## Mean nearest-neighbour distance and band gap in crystals of space group R-3, calculated values

Below are 13 crystals of space group R-3. The columns give their mean nearest-neighbour distance and band gap. These values come from r2SCAN calculations in the unnamed code.

| crystal | mean nearest-neighbour distance (Å) | band gap (eV) |
|---|---|---|
| AlGa8Ni6 | 2.42 | 0.00 |
| Hf3Au4 | 2.78 | 0.00 |
| Pt2Bi3Sb | 2.76 | 0.00 |
| RbBiF6 | 2.12 | 3.87 |
| Al6Cu | 2.72 | 0.00 |
| TlAsF6 | 1.90 | 5.44 |
| MgZrO3 | 2.04 | 5.10 |
| Al2S3 | 2.38 | 2.71 |
| RbSbF6 | 2.03 | 6.27 |
| InCuC2O6 | 1.47 | 0.66 |
| TaNb6N7 | 2.14 | 0.00 |
| RbAsF6 | 1.89 | 6.65 |
| SnSb7 | 2.96 | 0.00 |

The series RbAsF6 6.65 eV, RbSbF6 6.27 eV, RbBiF6 3.87 eV replaces one element by the next in its group. Each step lowers the band gap. The mean nearest-neighbour distance mostly falls as the band gap grows. A few crystals may break this pattern. MgZrO3 and InCuC2O6 go against this tendency. MgZrO3 has the larger band gap, 5.10 eV against 0.66 eV. Yet its mean nearest-neighbour distance is larger, 2.04 Å against 1.47 Å.